The values in the following table, the surface energy and net spin moment per atom of 12 films that contain manganese, were obtained from PBEsol calculations in GPAW.

| crystal | crystal structure | film | surface energy (J/m²) | net moment per atom (μB) |
|---|---|---|---|---|
| MnAlFe2(110) | Heusler | 7.9 Å | 2.951 | 0.862 |
| Mn2AlW(110) | Heusler | 6.2 Å | 2.931 | 0.634 |
| MnCoSi(100) | Pnma | 11.2 Å | 2.597 | 1.221 |
| MnZn(110) | CsCl type | 12.5 Å | 1.917 | 1.521 |
| MnAu2(110) | I4/mmm | 11.8 Å | 1.224 | 1.371 |
| VMnO4(100) | Cmmm | 9.4 Å | 0.860 | 0.608 |
| KMnCuS2(100) | I-4m2 | 5.8 Å | 0.660 | 0.867 |
| Mn2SeS(11-20) | P3m1 | 4.0 Å | 0.447 | 2.498 |
| MnCd2S3(010) | Imm2 | 18.1 Å | 0.429 | 0.833 |
| MnSiSb2(11-20) | P3m1 | 6.0 Å | 0.417 | 0.907 |
| MnCdTeSe(11-20) | R3m | 6.5 Å | 0.349 | 1.250 |
| MnHgTeSe(11-20) | P3m1 | 6.6 Å | 0.281 | 1.249 |

The highest surface energy belongs to MnAlFe2(110) (2.951 J/m²) and the lowest to MnHgTeSe(11-20) (0.281 J/m²). Knowing the surface energy of one of these crystals tells us little about its net spin moment per atom.